In this exercise we work with 14 titanium vacancies, whose defect formation energy, outward shift of the neighbours and maximum shift of a host atom were computed at the PBE+D3(BJ) level in VASP.

\begin{tabular}{lrrrrr}
\hline
crystal & crystal structure & defect & defect formation energy (eV) & mean outward shift of neighbours (Å) & max. shift of a host atom (Å) \\
\hline
Ti3TaSe8 & P-3m1 & Ti vacancy (site 2 of 2), cell of 35 atoms & 5.87 & -0.1 & 0.10 \\
ZrTiS4 & P3m1 & Ti vacancy, cell of 23 atoms & 7.45 & 0.0 & 0.11 \\
TiTaSnS6 & P3m1 & Ti vacancy, cell of 35 atoms & 7.49 & 0.0 & 0.11 \\
HfTi4Se10 & P-3m1 & Ti vacancy (site 1 of 2), cell of 44 atoms & 5.91 & -0.1 & 0.15 \\
TiMoSe3S & P3m1 & Ti vacancy (next to 6 Se), cell of 35 atoms & 4.81 & -0.2 & 0.20 \\
TiSn2Se5S & P3m1 & Ti vacancy, cell of 35 atoms & 5.13 & 0.0 & 0.20 \\
TiS3 & P2\_1/m & Ti vacancy, −1\% biaxial strain in the (001) plane, cell of 31 atoms & 6.75 & 0.0 & 0.23 \\
Ti2Pt3Se10 & P-3m1 & Ti vacancy, cell of 44 atoms & 5.21 & 0.0 & 0.23 \\
TiCl3 & P6\_3/mcm & Ti vacancy, cell of 23 atoms & 2.46 & 0.0 & 0.36 \\
Ti2SeS3 & P3m1 & Ti vacancy (next to 6 S), cell of 23 atoms & 5.51 & -0.4 & 0.46 \\
TiSnSe4 & P-3m1 & Ti vacancy, cell of 23 atoms & 4.99 & -0.1 & 0.65 \\
TiWSeS3 & P3m1 & Ti vacancy, cell of 23 atoms & 4.38 & 0.0 & 1.01 \\
TiPBr & P3m1 & Ti vacancy, cell of 26 atoms & 3.72 & 0.3 & 1.20 \\
TiSeS & P-6m2 & Ti vacancy (next to 6 Se), cell of 23 atoms & 3.99 & 0.2 & 1.71 \\
\hline
\end{tabular}

The maximum shift of a host atom ranges from 0.10 Å for the Ti vacancy in Ti3TaSe8 up to 1.71 Å for the Ti vacancy in TiSeS. If the rows are compared pairwise, the one with the larger maximum shift of a host atom usually has the lower defect formation energy. The Ti vacancy in Ti2SeS3 runs against this trend. Its maximum shift of a host atom is larger than that of the Ti vacancy in TiMoSe3S (0.46 Å against 0.20 Å), yet its defect formation energy is higher (5.51 eV against 4.81 eV). The Ti vacancy in TiWSeS3 and the Ti vacancy in TiCl3 do not follow the tendency either. Here the Ti vacancy in TiWSeS3 has the larger maximum shift of a host atom, at 1.01 Å against 0.36 Å for the Ti vacancy in TiCl3, while its defect formation energy is higher, with 4.38 eV against 2.46 eV.

We treat the defects as neutral and take their energies for exchange of atoms with the pure elements.